Calculated formation energy, density and volume per atom of crystals of space group P4/mmm

The table below holds the formation energy, density and volume per atom of 7 crystals of space group P4/mmm, obtained from SevenNet-l3i5 calculations performed in SevenNet. The mean atomic mass is not a calculated result but follows from the chemical formula.

```json
[
  {"crystal": "Hf2CN", "formation energy (eV/atom)": -1.4633, "density (g/cm³)": 13.2, "volume per atom (Å³)": 12.09, "mean atomic mass (u)": 95.7},
  {"crystal": "Ga2FeCo", "formation energy (eV/atom)": -0.2154, "density (g/cm³)": 8.7, "volume per atom (Å³)": 12.06, "mean atomic mass (u)": 63.6},
  {"crystal": "Ce3HfO8", "formation energy (eV/atom)": -3.4229, "density (g/cm³)": 7.8, "volume per atom (Å³)": 12.87, "mean atomic mass (u)": 60.6},
  {"crystal": "Ce2AlRuO6", "formation energy (eV/atom)": -2.4770, "density (g/cm³)": 7.2, "volume per atom (Å³)": 11.67, "mean atomic mass (u)": 50.4},
  {"crystal": "SrCuO2", "formation energy (eV/atom)": -1.7187, "density (g/cm³)": 5.6, "volume per atom (Å³)": 13.56, "mean atomic mass (u)": 45.8},
  {"crystal": "Al2Cu", "formation energy (eV/atom)": -0.0522, "density (g/cm³)": 4.0, "volume per atom (Å³)": 16.27, "mean atomic mass (u)": 39.2},
  {"crystal": "K2ReCl2F4", "formation energy (eV/atom)": -1.6971, "density (g/cm³)": 3.5, "volume per atom (Å³)": 21.47, "mean atomic mass (u)": 45.7}
]
```

A larger volume per atom mostly goes with a lower density. Compared with Ce2AlRuO6, Hf2CN has a larger volume per atom, 12.09 Å³ against 11.67 Å³, and nevertheless a higher density, 13.2 g/cm³ against 7.2 g/cm³. Comparing Hf2CN with Ce2AlRuO6, the former has the larger volume per atom yet the higher density. The difference in mean atomic mass, 95.7 u versus 50.4 u, explains this.